### Computed mean nearest-neighbour distance and band gap for films with (110) faces that contain potassium

Below are the mean nearest-neighbour distance and band gap of 8 films with (110) faces that contain potassium. All values come from calculations with PBEsol in Quantum ESPRESSO.

| crystal | crystal structure | film | mean nearest-neighbour distance (Å) | band gap (eV) |
|---|---|---|---|---|
| K2SiF6(110) | Fm-3m | 11.5 Å | 1.9393 | 7.0 |
| CsKSiF6(110) | F-43m | 9.1 Å | 1.9636 | 6.6 |
| KF(110) | rock salt | 5.6 Å | 2.5867 | 4.5 |
| CsKF2(110) | P4/mmm | 8.6 Å | 2.7195 | 4.5 |
| KTi2AlO6(110) | Amm2 | 4.3 Å | 1.8346 | 3.3 |
| CsKS(110) | half-Heusler | 10.9 Å | 3.1890 | 1.8 |
| CsK3(110) | P4/mmm | 11.3 Å | 4.5272 | 0.0 |
| CsK(110) | P4/mmm | 12.2 Å | 4.7694 | 0.0 |

The band gap and the mean nearest-neighbour distance tend to move in opposite directions: crystals with a larger band gap mostly show a smaller mean nearest-neighbour distance. An exception is CsKSiF6(110) against KTi2AlO6(110): CsKSiF6(110) has the larger band gap of the two (6.6 eV against 3.3 eV), yet its mean nearest-neighbour distance of 1.9636 Å is larger than that of KTi2AlO6(110) (1.8346 Å). Of the entries, 4 contain fluorine, and their mean band gap is 5.7 eV, compared with 1.3 eV for the remaining crystals.